**Computed band gap, ionisation energy and surface energy of some films with (010) faces that contain oxygen**

The table collects calculated band gap, ionisation energy and surface energy for 13 films with (010) faces that contain oxygen. The method was r2SCAN, and the unnamed program.

| crystal | crystal structure | film | band gap (eV) | ionisation energy (eV) | surface energy (J/m²) |
|---|---|---|---|---|---|
| HfO2(010) | Pnma | 6.6 Å | 5.314 | 8.2 | 1.0 |
| SnSiO4(010) | Cmmm | 6.5 Å | 2.368 | 7.8 | 1.2 |
| Zr3HfO8(010) | Immm | 6.9 Å | 4.387 | 7.7 | 0.9 |
| ZrO2(010) | Pca2_1 | 10.1 Å | 3.823 | 7.3 | 1.9 |
| KClO3(010) | P2_1/m | 14.0 Å | 5.662 | 6.9 | 0.2 |
| MgZn3O4(010) | Cm | 4.9 Å | 2.296 | 5.9 | 1.3 |
| LaSbO4(010) | Pbcn | 6.5 Å | 3.480 | 5.6 | 1.0 |
| CaO2(010) | C2/c | 3.5 Å | 3.476 | 5.5 | 1.1 |
| MgZnO2(010) | Pmc2_1 | 11.2 Å | 2.215 | 5.2 | 1.4 |
| SrZnO2(010) | Pnma | 6.6 Å | 2.100 | 5.0 | 1.1 |
| LaInCu2O4(010) | C2/m | 7.3 Å | 1.732 | 4.2 | 0.7 |
| Li2O(010) | Pnma | 6.2 Å | 2.959 | 4.0 | 0.9 |
| Cs2CuAuO2(010) | C2/m | 5.8 Å | 1.184 | 2.0 | 0.2 |

There is a tendency for ionisation energy and band gap to go together: a higher ionisation energy generally comes with a larger band gap. Not every pair fits, however. For SnSiO4(010) and KClO3(010) the ionisation energy is 7.8 eV and 6.9 eV, and the band gap is 2.368 eV and 5.662 eV, so the higher ionisation energy here goes with the smaller band gap. With an ionisation energy of 7.8 eV, SnSiO4(010) is very close to Zr3HfO8(010), at 7.7 eV. The band gap is another matter: 2.368 eV for SnSiO4(010), 4.387 eV for Zr3HfO8(010).